The table lists the gap between filled and empty levels and defect formation energy of 14 point defects in crystals that contain silicon, calculated with PBE in GPAW.

| crystal | crystal structure | defect | gap between filled and empty levels (eV) | defect formation energy (eV) |
|---|---|---|---|---|
| Si7Sn5 | P3m1 | F interstitial, cell of 37 atoms | 0.000 | -2.59 |
| SiGe3O8 | Immm | O vacancy (site 3 of 3), cell of 35 atoms | 1.486 | 4.26 |
| ZrHfSi2O8 | I-4m2 | O interstitial, cell of 37 atoms | 3.856 | 2.51 |
| Si3Ge3N8 | R-3m | Ge-on-Si antisite, cell of 28 atoms | 2.531 | 2.58 |
| SiGe | Pmma | Ge-on-Si antisite, cell of 32 atoms | 0.280 | 0.04 |
| SiGeO4 | C222_1 | F interstitial, cell of 25 atoms | 0.409 | 0.43 |
| Mg4Si3SnN8 | C2 | Sn-on-Mg antisite (site 1 of 3), cell of 32 atoms | 0.951 | 4.22 |
| Si6Ge5C | Pmm2 | C-on-Si antisite (site 4 of 4), cell of 48 atoms | 0.000 | 1.88 |
| SiGeSn2O8 | Pmmm | Ge-on-Sn antisite (site 1 of 2), cell of 24 atoms | 0.773 | 0.07 |
| SiC | P3m1 | Si vacancy (site 2 of 5), cell of 39 atoms | 0.431 | 6.73 |
| SiGe4 | C2/m | Ge vacancy (site 1 of 4), cell of 29 atoms | 0.000 | 2.60 |
| Co4Si3Ge | R3 | Si-on-Ge antisite, cell of 32 atoms | 0.000 | -0.91 |
| Si7Ge | C2/m | Si vacancy (site 2 of 5), cell of 31 atoms | 0.000 | 3.38 |
| Si2GeN4 | P2_1/m | Ge vacancy, cell of 27 atoms | 0.000 | 8.81 |

A mean gap between filled and empty levels of 1.631 eV is found for the 4 entries that contain oxygen, as against 0.419 eV for the others. For these crystals, gap between filled and empty levels and defect formation energy vary largely independently of one another. The defect energies refer to neutral defects and to atoms exchanged with the pure elements.